A table of crystals of space group P1 with their effective electron mass and band gap

The table lists 11 crystals of space group P1 with their effective electron mass and band gap, calculated with PBEsol in SIESTA. A relaxation with r2SCAN preceded these calculations and fixed the structures. Unlike the other columns, the mean atomic mass comes directly from the formula, not from the calculations. PBEsol usually underestimates band gaps compared with measurement.

```
crystal,mean atomic mass (u),electron mass (mₑ),band gap (eV)
Hf3Si6Ge3N16,40.9,0.5,2.9
Zn2Si2SbAsP2,55.7,0.2,0.8
Si6Ge3Sn3N16,34.5,0.3,2.7
Mg4Ga2Ag2Se3S5,53.1,0.2,1.9
Zn2Ge2SbAsP2,66.8,0.1,0.5
Si3CO8,18.7,0.9,6.3
Sc3Al2InN6,32.3,0.5,1.3
ScGaSiGeO7,29.8,0.4,3.8
Li4Al3GaO8,19.2,0.5,4.5
Si3GeO8,23.7,1.0,5.2
LuYSiGeO7,43.3,0.4,4.3
```

A higher mean atomic mass tends to go with a smaller band gap in this table. For LuYSiGeO7 and Sc3Al2InN6, the mean atomic mass is 43.3 u and 32.3 u, and the band gap is 4.3 eV and 1.3 eV. Here the crystal with the higher mean atomic mass has the larger band gap, against the tendency.

The largest band gap belongs to Si3CO8, at 6.3 eV. The smallest belongs to Zn2Ge2SbAsP2, at 0.5 eV. A mean band gap of 4.8 eV holds for the 5 crystals that contain oxygen, against 1.7 eV for the rest.